**Table of effective electron mass, formation energy and density for crystals that contain sulfur**

Listed here are the effective electron mass, formation energy and density of 6 crystals that contain sulfur. All values were obtained from PBE calculations run in VASP 6.6.1.

<table>
<tr><th>crystal</th><th>structure</th><th>electron mass (mₑ)</th><th>formation energy (eV/atom)</th><th>density (g/cm³)</th></tr>
<tr><td>Zn4Te2SeS</td><td>R3m</td><td>0.09</td><td>−0.56</td><td>5.1</td></tr>
<tr><td>Zn4TeSeS2</td><td>P-4m2</td><td>0.12</td><td>−0.65</td><td>4.8</td></tr>
<tr><td>TlReS4</td><td>I4_1/amd</td><td>0.75</td><td>−0.21</td><td>4.6</td></tr>
<tr><td>Li2WSnS6</td><td>R3</td><td>0.32</td><td>−0.62</td><td>3.8</td></tr>
<tr><td>Sr2AlIn3S8</td><td>Pm</td><td>0.31</td><td>−1.14</td><td>3.6</td></tr>
<tr><td>Li8Se3S</td><td>Pm-3m</td><td>0.38</td><td>−1.29</td><td>2.6</td></tr>
</table>

Where a crystal has a higher formation energy than another, its density is in most cases higher as well. Exceptions exist, such as TlReS4 compared with Zn4Te2SeS. The formation energy of TlReS4 (−0.21 eV/atom) is higher than that of Zn4Te2SeS (−0.56 eV/atom), but its density (4.6 g/cm³) is lower than 5.1 g/cm³. Of all entries, Zn4Te2SeS has the highest density, at 5.1 g/cm³, while Li8Se3S has the lowest density, at 2.6 g/cm³.

Calculations of this kind do not show whether all of these crystals can actually be made, and some of them exist only on paper.